**Calculated volume per atom, formation energy and density of crystals of space group I4/mmm that contain beryllium**

Using UPET 0.3.1, PET-OMat-S calculations were carried out for 10 crystals of space group I4/mmm that contain beryllium. The table holds their calculated volume per atom, formation energy and density. The mean atomic mass in the table was not a calculated result but followed from the formula.

| crystal | volume per atom (Å³) | mean atomic mass (u) | formation energy (eV/atom) | density (g/cm³) |
|---|---|---|---|---|
| VBe12 | 8.3 | 12 | -0.128 | 2.4 |
| ZrBe12 | 9.1 | 15 | -0.186 | 2.8 |
| Ca2BeN2 | 14.7 | 23 | -1.027 | 2.6 |
| TaBe12 | 8.6 | 22 | -0.168 | 4.3 |
| CrBe12 | 8.2 | 12 | -0.080 | 2.5 |
| Be12Pt | 8.4 | 23 | -0.126 | 4.6 |
| TiBe12 | 8.6 | 12 | -0.176 | 2.3 |
| Be3Ni | 8.4 | 21 | -0.314 | 4.2 |
| HfBe12 | 9.0 | 22 | -0.177 | 4.1 |
| MnBe12 | 8.1 | 13 | -0.090 | 2.6 |

Ca2BeN2 had the largest volume per atom, at 14.7 Å³, and MnBe12 the smallest, at 8.1 Å³. The formation energy mostly fell as the volume per atom rose across the table.

Against this, TaBe12 had a larger volume per atom than Be3Ni (8.6 Å³ and 8.4 Å³), while its formation energy was higher (-0.168 eV/atom and -0.314 eV/atom). Replacing one element by the next in its group did not shift the volume per atom the same way each time, as TiBe12 8.6 Å³, ZrBe12 9.1 Å³, HfBe12 9.0 Å³ showed.